Crystals of space group Cmmm: volume per atom and formation energy

For 15 crystals of space group Cmmm, the volume per atom and formation energy were calculated with SevenNet-l3i5, using SevenNet, and are given below.

```
crystal    volume per atom (Å³)  formation energy (eV/atom)
UWB4                     10.517                       -0.52
La2YAl3O9                10.815                       -3.27
YScAl2N4                 11.159                       -1.22
Fe2Ni9Pt                 11.293                       -0.09
NbInO4                   12.894                       -2.11
MgCdF4                   13.650                       -2.88
CuIr                     13.893                        0.19
Al4CuRu                  14.168                       -0.40
W5Mo                     16.157                       -0.02
TaRe                     16.488                       -0.21
YNiRh4                   16.625                       -0.33
LaAl2Ni                  20.334                       -0.59
ZrSiS4                   20.564                       -0.82
CaCd2S3                  24.661                       -0.83
SnPb3S4                  26.571                       -0.51
```

In this set of crystals, the volume per atom gave no clear indication of the formation energy. The formation energy ranged from -3.27 eV/atom for La2YAl3O9 to 0.19 eV/atom for CuIr.